### Crystals of space group P-3m1: shear modulus, transverse speed of sound, elastic constant C11 and volume per atom

The table lists the shear modulus, transverse speed of sound, elastic constant C11 and volume per atom of 19 crystals of space group P-3m1. All values were calculated with SevenNet-l3i5 in SevenNet 0.13.0.

| crystal | shear modulus (GPa) | transverse speed of sound (km/s) | C11 (GPa) | volume per atom (Å³) |
|---|---|---|---|---|
| CoAgAs2 | 16.07 | 1.45 | 140 | 17.31 |
| Ag3Bi2SbTe6 | 16.98 | 1.49 | 72 | 29.60 |
| MgMn2Te3 | 14.35 | 1.59 | 70 | 25.20 |
| ZnCd2F6 | 18.93 | 1.81 | 113 | 12.87 |
| Eu3Te2S | 21.05 | 1.82 | 57 | 32.19 |
| Al2Pt9Ge | 62.03 | 1.91 | 307 | 15.25 |
| Al3CuPt | 32.46 | 2.13 | 163 | 15.74 |
| ScGa2InS6 | 21.64 | 2.38 | 96 | 21.37 |
| Hf8Al4CN3 | 62.48 | 2.48 | 215 | 16.30 |
| Hf4Al2CN | 62.13 | 2.49 | 215 | 16.47 |
| Cr3NiAs4 | 43.73 | 2.55 | 161 | 15.82 |
| Gd8Se3SO8 | 49.51 | 2.55 | 164 | 18.08 |
| AlIn2Cu3O6 | 41.31 | 2.65 | 173 | 12.81 |
| Co2Ir | 111.80 | 2.84 | 480 | 12.38 |
| AlInCu2O4 | 47.84 | 2.90 | 188 | 12.15 |
| ZrWN2 | 108.26 | 3.14 | 471 | 11.44 |
| Ba2SrNb3O9 | 74.53 | 3.48 | 264 | 14.13 |
| Ba3HfTi2O9 | 96.04 | 3.78 | 290 | 13.68 |
| Ti2NbN3 | 116.04 | 4.28 | 423 | 10.07 |

The transverse speed of sound ranges from 1.45 km/s for CoAgAs2 to 4.28 km/s for Ti2NbN3. Crystals with a higher transverse speed of sound mostly have a higher shear modulus as well. AlIn2Cu3O6 and Al2Pt9Ge form an exception. AlIn2Cu3O6 has the higher transverse speed of sound of the two, with 2.65 km/s against 1.91 km/s. Its shear modulus, however, is lower, with 41.31 GPa against 62.03 GPa. Consider the 3 crystals that contain tellurium. Their transverse speed of sound has a mean of 1.63 km/s. The other crystals have a mean transverse speed of sound of 2.68 km/s.